### Density, mean nearest-neighbour distance and minimum direct gap of crystals that contain tungsten: calculated values

Below are 10 crystals that contain tungsten. Their density, mean nearest-neighbour distance and minimum direct gap were computed at the rev-vdW-DF2 level with VASP 6.6.1. One column is not a calculated result. The mean atomic mass follows from the formula of each crystal.

\begin{tabular}{lrrrrr}
\hline
crystal & structure & density (g/cm³) & mean nearest-neighbour distance (Å) & mean atomic mass (u) & minimum direct gap (eV) \\
\hline
TiWO5 & Pmc2\_1 & 4.9 & 1.8035 & 44.53 & 1.3 \\
WMoS4 & Cc & 6.3 & 2.4106 & 68.01 & 1.2 \\
WS3 & P-42\_1m & 3.8 & 2.1783 & 70.00 & 1.1 \\
WMoSe4 & Cm & 8.0 & 2.5415 & 99.28 & 1.2 \\
WMoSe4 & Cc & 8.0 & 2.5414 & 99.28 & 1.1 \\
WMo2Te4Se2 & P3m1 & 7.9 & 2.6701 & 116.01 & 0.6 \\
WMoTe3Se & P-3m1 & 8.5 & 2.6753 & 123.59 & 0.9 \\
WMoTe4 & Pmma & 8.6 & 2.7329 & 131.70 & 0.8 \\
WMoTe4 & C2/m & 8.6 & 2.7328 & 131.70 & 0.9 \\
WMoTe4 & Cc & 8.5 & 2.7324 & 131.70 & 0.9 \\
\hline
\end{tabular}

Look at the column for the minimum direct gap. Its largest entry, 1.3 eV, is that of TiWO5. Its smallest entry, 0.6 eV, is that of WMo2Te4Se2. There is a general trend between the minimum direct gap and the mean atomic mass. It is not strict, but a larger minimum direct gap mostly means a lower mean atomic mass. An example against the trend is WMoTe4 (C2/m) compared with WMo2Te4Se2. With 0.9 eV against 0.6 eV, WMoTe4 (C2/m) has the larger minimum direct gap. Its mean atomic mass, however, is higher: 131.70 u against 116.01 u. Look at WMoS4 1.2 eV, WMoSe4 (Cc) 1.1 eV, WMoTe4 (Cc) 0.9 eV. The crystals differ only in one element, which descends its group. The minimum direct gap decreases throughout.